Ionisation energy, electron affinity, minimum direct gap and mean nearest-neighbour distance across films with (11-20) faces that contain germanium

Below are 19 films with (11-20) faces that contain germanium. The ionisation energy, electron affinity, minimum direct gap and mean nearest-neighbour distance in the table come from PBEsol calculations run in GPAW 26.7.0.

```
crystal            crystal structure    film  ionisation energy (eV)  electron affinity (eV)  minimum direct gap (eV)  mean nearest-neighbour distance (Å)
GeSn2Te2Se(11-20)               P3m1   6.4 Å                   4.521                   4.218                      0.5                                 2.71
AlGeP(11-20)                    P3m1   7.8 Å                   5.151                   4.631                      0.6                                 2.36
MgGeAsP(11-20)                   R3m   8.0 Å                   4.837                   4.483                      0.4                                 2.39
GeSnTeS(11-20)                   R3m   8.3 Å                   4.706                   4.058                      0.8                                 2.58
MgGeSe3(11-20)                   R3c   6.6 Å                   5.878                   4.657                      1.2                                 2.38
Ge2TeS(11-20)                    R3m   8.0 Å                   4.808                   4.100                      0.8                                 2.54
GeTe(11-20)                      R3m  10.4 Å                   4.710                   4.257                      0.6                                 2.72
Hf2NiPtGe2(11-20)                R3m   4.2 Å                   4.143                   3.896                      0.3                                 2.45
GeSnSeS(11-20)                   R3m   8.0 Å                   4.729                   3.983                      0.8                                 2.53
LiGaGe(11-20)                 P6_3mc   4.2 Å                   3.682                   3.493                      0.2                                 2.54
MgGeN2(11-20)                   P3m1   9.6 Å                   4.858                   4.083                      0.8                                 1.87
GeS(11-20)                       R3m  16.9 Å                   4.655                   4.098                      0.6                                 2.45
SiGe5C2(11-20)                  P3m1   7.2 Å                   4.690                   4.356                      0.4                                 2.11
Ge7C(11-20)                     P3m1   7.6 Å                   4.556                   4.400                      0.4                                 2.26
MgGeSb2(11-20)                  P3m1   4.4 Å                   5.124                   4.276                      1.0                                 2.60
GeSnTe2(11-20)                  C2/m   8.6 Å                   4.433                   4.091                      0.5                                 2.82
GeSn2C(11-20)                    R3m   7.8 Å                   4.288                   4.137                      0.3                                 2.28
GeSe(11-20)                      R3m   7.8 Å                   4.837                   4.191                      0.8                                 2.57
GeSnPbC(11-20)                   R3m   4.1 Å                   4.569                   4.027                      0.6                                 2.25
```

The extremes of the mean nearest-neighbour distance are GeSnTe2(11-20) at 2.82 Å and MgGeN2(11-20) at 1.87 Å. Sorting by minimum direct gap does not put the mean nearest-neighbour distance in any recognizable order.